**Calculated effective electron masses for crystals that contain oxygen**

Listed here are 12 crystals that contain oxygen together with their effective electron masses, which were obtained from r2SCAN calculations in VASP. The geometries used here come from an earlier relaxation with PBEsol. No calculation is involved in the mean atomic mass, which follows from the composition given by the formula.

```
crystal              mean atomic mass (u)  electron mass (mₑ)
SiO2 (P6_222)                          20               0.517
Si3GeO8 (P2/m)                         24               0.467
MgSc2O4 (R3m)                          25               0.802
Na6S5O (P3)                            26               0.410
Sc2O3 (Ia-3)                           28               1.106
Sr3LiAsO6 (R-3c)                       40               0.482
ScInO3 (C2/m)                          42               0.440
Sr3HfTi2O9 (P4/mmm)                    45               0.670
LaSO (Cmce)                            62               0.657
TiSnPb2O6 (I4/m)                       68               0.379
LiSbTeO (R3m)                          68               0.303
Ba2WPbO6 (I4/m)                        76               0.712
```

With 1.106 mₑ, Sc2O3 shows the largest effective electron mass in the table, while the smallest effective electron mass, 0.303 mₑ, belongs to LiSbTeO. For these entries, knowing the mean atomic mass does not allow the effective electron mass to be judged in any clear way. The 3 crystals that contain scandium have a mean effective electron mass of 0.783 mₑ, compared with 0.511 mₑ for the rest.